This file covers 6 crystals that contain calcium. Their density, bulk modulus, formation energy and volume per atom are results of calculations with PBE in VASP, not measured values.

```json
[
  {"crystal": "Ca2TaAlO6", "structure": "P4/mmm", "density (g/cm³)": 5.37, "bulk modulus (GPa)": 176.47, "formation energy (eV/atom)": -3.0030, "volume per atom (Å³)": 11.874},
  {"crystal": "Ca2ZrHfO6", "structure": "P4/mmm", "density (g/cm³)": 5.29, "bulk modulus (GPa)": 161.53, "formation energy (eV/atom)": -3.2065, "volume per atom (Å³)": 13.983},
  {"crystal": "CaZrAl2O6", "structure": "P4/mmm", "density (g/cm³)": 4.67, "bulk modulus (GPa)": 196.72, "formation energy (eV/atom)": -2.9304, "volume per atom (Å³)": 9.994},
  {"crystal": "CaLiInF6", "structure": "P-31c", "density (g/cm³)": 3.66, "bulk modulus (GPa)": 55.81, "formation energy (eV/atom)": -3.0892, "volume per atom (Å³)": 13.887},
  {"crystal": "Ca2Sb", "structure": "I4/mmm", "density (g/cm³)": 3.50, "bulk modulus (GPa)": 34.75, "formation energy (eV/atom)": -0.8855, "volume per atom (Å³)": 31.961},
  {"crystal": "CaMgC4", "structure": "Cm", "density (g/cm³)": 2.17, "bulk modulus (GPa)": 56.57, "formation energy (eV/atom)": 0.1662, "volume per atom (Å³)": 14.316}
]
```

The volume per atom ranges from 9.994 Å³ for CaZrAl2O6 to 31.961 Å³ for Ca2Sb. The bulk modulus and the volume per atom broadly move in opposite directions: where the bulk modulus is higher, the volume per atom is usually smaller.

One case that departs from this is Ca2ZrHfO6, whose bulk modulus of 161.53 GPa exceeds the 55.81 GPa of CaLiInF6, while its volume per atom of 13.983 Å³ is larger than the 13.887 Å³ of CaLiInF6. Of the crystals listed, 3 contain oxygen. Their mean volume per atom is 11.950 Å³, against 20.055 Å³ for the remainder.